We calculate the volume per atom and effective electron mass of 12 crystals of space group Cc that contain sulfur with PBEsol, using VASP, and collect the values in the table below.

| crystal | volume per atom (Å³) | electron mass (mₑ) |
|---|---|---|
| LiNbSO2 | 13.206 | 0.6 |
| Zn4GeS6 | 19.748 | 0.3 |
| CdAgAsS3 | 21.387 | 0.4 |
| Ag2GeS3 | 21.475 | 0.1 |
| AlAgSeS | 22.270 | 0.2 |
| Na3BSe2S | 22.385 | 1.3 |
| InAuS3 | 23.196 | 0.7 |
| MgAg2GeTeS3 | 23.421 | 0.2 |
| GaInS3 | 23.709 | 0.2 |
| In2S3 | 25.399 | 0.2 |
| Cd2PbS3 | 27.159 | 0.8 |
| Ca2MgS3 | 27.426 | 0.3 |

Ca2MgS3 has the largest volume per atom in the table, 27.426 Å³, and LiNbSO2 has the smallest, 13.206 Å³. Across the table, the volume per atom gives no clear indication of the effective electron mass. AlAgSeS and Na3BSe2S have nearly the same volume per atom, 22.270 Å³ and 22.385 Å³, but their effective electron mass differs clearly: 0.2 mₑ against 1.3 mₑ.